# Overview of the gap between filled and empty levels and defect formation energy of oxygen vacancies

The following table contains calculated gap between filled and empty levels and defect formation energy for 13 oxygen vacancies. The calculations were done with PBE in Quantum ESPRESSO 7.5.

| crystal | crystal structure | defect | gap between filled and empty levels (eV) | defect formation energy (eV) |
|---|---|---|---|---|
| BaSrTi2O6 | I4mm | O vacancy (6-fold site), cell of 39 atoms | 0.000 | 5.10 |
| V2Mn2O7 | C2/m | O vacancy (2-fold site), cell of 32 atoms | 0.000 | 3.97 |
| MgCd2O3 | P-3m1 | O vacancy (next to 3 Cd and 3 Mg), cell of 23 atoms | 0.164 | 3.63 |
| Ba2Sr2RuMoO8 | Amm2 | O vacancy (site 2 of 5), cell of 27 atoms | 0.306 | 5.06 |
| Zn2CdO3 | P3m1 | O vacancy (next to 4 Zn), cell of 23 atoms | 0.322 | 3.71 |
| GaInCdO4 | Imma | O vacancy (next to 1 Cd, 1 Ga and 2 In), cell of 27 atoms | 0.403 | 3.31 |
| Mn3Cd2O8 | P6_3mc | O vacancy (next to 1 Cd and 3 Mn), cell of 25 atoms | 0.594 | 3.77 |
| NbAlO4 | Cmmm | O vacancy (next to 1 Al and 2 Nb), +2% biaxial strain in the (001) plane, cell of 23 atoms | 1.216 | 4.26 |
| Ta2O5 | C2/m | O vacancy (site 2 of 3), cell of 27 atoms | 1.263 | 6.08 |
| Mg2AlGa3O8 | Cm | O vacancy (site 6 of 6), cell of 27 atoms | 1.740 | 4.43 |
| MgO | rock salt | O vacancy, cell of 53 atoms | 2.415 | 1.23 |
| Mg5ZnO6 | C2/m | O vacancy (next to 5 Mg and 1 Zn), cell of 35 atoms | 2.679 | 5.82 |
| SrCaC2O6 | Pmc2_1 | O vacancy (site 1 of 4), cell of 39 atoms | 3.142 | 4.70 |

The defect formation energies show no clear dependence on the gaps between filled and empty levels in this table. Of the crystals in the table, the O vacancy in Ta2O5 has the highest defect formation energy (6.08 eV) and the O vacancy in MgO the lowest (1.23 eV).